The table below collects the calculated band gap, electron affinity and ionisation energy of 9 films with (001) faces, obtained with PBEsol in GPAW 26.7.0.

| crystal | crystal structure | film | band gap (eV) | electron affinity (eV) | ionisation energy (eV) |
|---|---|---|---|---|---|
| Rb2CaH4(001) | – | 15 Å, H at the surface | 3.015 | 1.01 | 4.03 |
| CsBr(001) | rock salt | 3.6 Å | 4.213 | 1.33 | 5.54 |
| HfO2(001) | I4_1/amd | 5.2 Å | 3.917 | 2.03 | 5.91 |
| BaS2(001) | Cmcm | 6.0 Å | 1.155 | 2.74 | 3.90 |
| CaTiO3(001) | Pnma | 5.3 Å | 3.100 | 2.97 | 6.07 |
| PbS(001) | rock salt | 17.7 Å | 0.863 | 3.54 | 4.40 |
| Si(001) | Cmcm | 12.7 Å, H-capped | 0.576 | 3.72 | 4.30 |
| TiO2(001) | P4_2/mnm | 8.8 Å | 2.393 | 3.99 | 6.39 |
| BaZrS3(001) | Pnma | 13.9 Å | 0.943 | 4.81 | 5.75 |

Of the crystals listed, CsBr(001) has the largest band gap, 4.213 eV, and Si(001) the smallest, 0.576 eV. Crystals with a larger band gap mostly have a smaller electron affinity. Against this tendency, HfO2(001) has a larger band gap than Rb2CaH4(001) (3.917 eV against 3.015 eV) but a larger electron affinity (2.03 eV against 1.01 eV). TiO2(001) and PbS(001) likewise run against the tendency, since TiO2(001) combines a larger band gap (2.393 eV versus 0.863 eV for PbS(001)) with an electron affinity of 3.99 eV, which is larger than the 3.54 eV found for PbS(001). For the 3 crystals that contain sulfur, the band gap averages 0.987 eV, whereas the other crystals average 2.869 eV.